# Films that contain germanium: band gap and ionisation energy

We run VASP 6.6.1 with r2SCAN on 14 films that contain germanium and report their calculated band gap and ionisation energy in the table. We take the crystal structures as relaxed with PBEsol and do not relax them again.

| crystal | crystal structure | film | band gap (eV) | ionisation energy (eV) |
|---|---|---|---|---|
| SiGeO4(010) | Cmmm | 12.3 Å | 2.91 | 8.144 |
| GeO2(0001) | P3_221 | 5.7 Å | 2.60 | 8.518 |
| GeS2(110) | I-42d | 7.9 Å | 2.26 | 6.896 |
| Zn2GeSn2O8(100) | C2/m | 15.6 Å | 2.24 | 7.559 |
| GeSb2Se4(11-20) | R-3m | 3.9 Å | 1.48 | 5.436 |
| Ge2SiN4(010) | P2_1/m | 7.6 Å | 1.37 | 6.116 |
| Si3Ge(001) | P2/m | 6.7 Å, H-capped | 1.27 | 4.763 |
| CdCu2GeSe4(100) | I-42m | 8.6 Å | 0.82 | 5.681 |
| Ge4SnTe4S(11-20) | R3m | 8.4 Å | 0.80 | 4.776 |
| K3AuGe4(100) | Pmmn | 13.1 Å | 0.69 | 3.064 |
| Si4GeC(11-20) | P3m1 | 3.6 Å | 0.66 | 5.122 |
| Mg6SiGe2(001) | Immm | 20.2 Å | 0.51 | 4.060 |
| GeSnTe2(110) | P4/mmm | 12.2 Å | 0.33 | 4.139 |
| Ge7C(11-20) | P3m1 | 9.5 Å | 0.20 | 4.652 |

Of all entries, GeO2(0001) has the highest ionisation energy, at 8.518 eV, and K3AuGe4(100) has the lowest, at 3.064 eV. A higher ionisation energy tends to go with a larger band gap in this set. Ge7C(11-20) and K3AuGe4(100) run against this tendency: Ge7C(11-20) has the higher ionisation energy of the two (4.652 eV against 3.064 eV), yet its band gap, 0.20 eV, is smaller than that of K3AuGe4(100), 0.69 eV. For the 3 crystals that contain oxygen, the mean ionisation energy is 8.074 eV, while the remaining crystals average 4.973 eV.